Elastic constant C11, bulk modulus and density of states near the Fermi level for a set of crystals that contain titanium

The elastic constant C11, bulk modulus and density of states near the Fermi level of 14 crystals that contain titanium were computed with PBEsol in GPAW. The table collects the results. The column for mean atomic mass is derived from the formula alone.

```
crystal             C11 (GPa)  bulk modulus (GPa)  DOS within 0.2 eV of the Fermi level (states/eV per atom)  mean atomic mass (u)
HfTiCl6 (Fm-3m)           118                  45                                                      0.592                  54.9
TiNi (CsCl type)          198                 178                                                      1.366                  53.3
Ti2AlRu (P4/mmm)          224                 162                                                      0.975                  55.9
TiAlCuIr (F-43m)          224                 195                                                      0.830                  82.7
TiMoGe2 (P4mm)            260                 168                                                      0.476                  72.3
TiCo2Sn (Heusler)         268                 189                                                      0.397                  71.1
TiAlWC (P-3m1)            309                 174                                                      0.337                  67.7
TiAs (rock salt)          310                 129                                                      0.744                  61.4
TiBeSi (P6_3/mmc)         316                 144                                                      0.278                  28.3
Ba2TiNbO6 (Fm-3m)         329                 180                                                      0.215                  51.1
TiCo3 (Cu3Au type)        342                 245                                                      1.327                  56.2
TiTa2Ru3 (P4/mmm)         399                 260                                                      0.889                 118.8
TiVIrMo (F-43m)           468                 252                                                      0.391                  96.7
TiC (rock salt)           566                 271                                                      0.150                  29.9
```

Of all entries, TiC has the highest bulk modulus (271 GPa). HfTiCl6 has the lowest (45 GPa). The elastic constant C11 and the bulk modulus tend to rise together. For TiBeSi and TiAlCuIr the order is not as expected. TiBeSi has a higher elastic constant C11 (316 GPa against 224 GPa) and a lower bulk modulus (144 GPa against 195 GPa). A second deviation occurs for TiAs and TiNi. Although the elastic constant C11 of TiAs is higher (310 GPa against 198 GPa), its bulk modulus is lower (129 GPa against 178 GPa).